Calculated effective electron mass, effective hole mass and band gap of crystals of three elements

So far, 16 crystals of three elements have been calculated with LMBJ in VASP, and their effective electron mass, effective hole mass and band gap are listed in the table. All structures come from an earlier relaxation with r2SCAN. The column of mean atomic masses follows from each formula and needs no calculation.

```json
[
  {"crystal": "GaAlSb2", "structure": "Pmn2_1", "electron mass (mₑ)": 0.170, "mean atomic mass (u)": 85.1, "hole mass (mₑ)": 0.2, "band gap (eV)": 1.02},
  {"crystal": "NbRhPb", "structure": "half-Heusler", "electron mass (mₑ)": 0.210, "mean atomic mass (u)": 134.3, "hole mass (mₑ)": 0.4, "band gap (eV)": 0.83},
  {"crystal": "In3As2P", "structure": "I-4m2", "electron mass (mₑ)": 0.062, "mean atomic mass (u)": 87.5, "hole mass (mₑ)": 0.2, "band gap (eV)": 0.83},
  {"crystal": "B2CS", "structure": "I-42d", "electron mass (mₑ)": 0.379, "mean atomic mass (u)": 16.4, "hole mass (mₑ)": 0.4, "band gap (eV)": 2.38},
  {"crystal": "NbRhSi", "structure": "half-Heusler", "electron mass (mₑ)": 0.181, "mean atomic mass (u)": 74.6, "hole mass (mₑ)": 0.4, "band gap (eV)": 0.49},
  {"crystal": "B2TeC", "structure": "I-42d", "electron mass (mₑ)": 0.279, "mean atomic mass (u)": 40.3, "hole mass (mₑ)": 0.5, "band gap (eV)": 0.89},
  {"crystal": "AlGaTe2", "structure": "I4/mcm", "electron mass (mₑ)": 0.527, "mean atomic mass (u)": 88.0, "hole mass (mₑ)": 0.4, "band gap (eV)": 0.60},
  {"crystal": "NbRhGe", "structure": "half-Heusler", "electron mass (mₑ)": 0.198, "mean atomic mass (u)": 89.5, "hole mass (mₑ)": 0.4, "band gap (eV)": 0.66},
  {"crystal": "CdGeAs2", "structure": "I-42d", "electron mass (mₑ)": 0.047, "mean atomic mass (u)": 83.7, "hole mass (mₑ)": 0.1, "band gap (eV)": 0.51},
  {"crystal": "SrZn2O3", "structure": "Immm", "electron mass (mₑ)": 0.395, "mean atomic mass (u)": 44.4, "hole mass (mₑ)": 1.3, "band gap (eV)": 3.17},
  {"crystal": "ZnCd3Te4", "structure": "P3m1", "electron mass (mₑ)": 0.153, "mean atomic mass (u)": 114.1, "hole mass (mₑ)": 0.4, "band gap (eV)": 1.77},
  {"crystal": "Zr3HfO8", "structure": "R-3m", "electron mass (mₑ)": 1.302, "mean atomic mass (u)": 48.3, "hole mass (mₑ)": 0.8, "band gap (eV)": 4.72},
  {"crystal": "ZnBeTe2", "structure": "Pmc2_1", "electron mass (mₑ)": 0.351, "mean atomic mass (u)": 82.4, "hole mass (mₑ)": 0.4, "band gap (eV)": 2.41},
  {"crystal": "B2SeC", "structure": "I-42d", "electron mass (mₑ)": 0.355, "mean atomic mass (u)": 28.2, "hole mass (mₑ)": 0.4, "band gap (eV)": 1.69},
  {"crystal": "SrCd2O3", "structure": "Immm", "electron mass (mₑ)": 0.344, "mean atomic mass (u)": 60.1, "hole mass (mₑ)": 1.3, "band gap (eV)": 1.76},
  {"crystal": "SrCa2O3", "structure": "Immm", "electron mass (mₑ)": 0.796, "mean atomic mass (u)": 36.0, "hole mass (mₑ)": 1.6, "band gap (eV)": 4.89}
]
```

At 1.302 mₑ, the effective electron mass of Zr3HfO8 is the largest in the set, while CdGeAs2 comes lowest with 0.047 mₑ. Crystals with a larger effective hole mass mostly have a larger effective electron mass as well, though not in every case. For SrCd2O3 and AlGaTe2, things go the other way: SrCd2O3 leads in effective hole mass with 1.3 mₑ against 0.4 mₑ, but its effective electron mass is smaller, at 0.344 mₑ compared with 0.527 mₑ. Averaged over the 4 crystals that contain oxygen, the effective electron mass is 0.709 mₑ, compared with 0.243 mₑ for all others.